This table holds calculated Poisson's ratio and density of states at the Fermi level for 6 crystals of the CsCl type. The calculations used PBEsol and were run in VASP.

```json
[
  {"crystal": "VMn", "Poisson's ratio": 0.292, "DOS at the Fermi level (states/eV per atom)": 0.29},
  {"crystal": "MnZn", "Poisson's ratio": 0.346, "DOS at the Fermi level (states/eV per atom)": 0.56},
  {"crystal": "MnAu", "Poisson's ratio": 0.377, "DOS at the Fermi level (states/eV per atom)": 0.62},
  {"crystal": "ScNi", "Poisson's ratio": 0.316, "DOS at the Fermi level (states/eV per atom)": 0.66},
  {"crystal": "MnNi", "Poisson's ratio": 0.368, "DOS at the Fermi level (states/eV per atom)": 0.79},
  {"crystal": "MgSc", "Poisson's ratio": 0.258, "DOS at the Fermi level (states/eV per atom)": 1.33}
]
```

Across the table, the Poisson's ratio and the density of states at the Fermi level vary without a clear pattern between them. Of the crystals in the table, MgSc has the highest density of states at the Fermi level, at 1.33 states/eV per atom, and VMn has the lowest density of states at the Fermi level, at 0.29 states/eV per atom.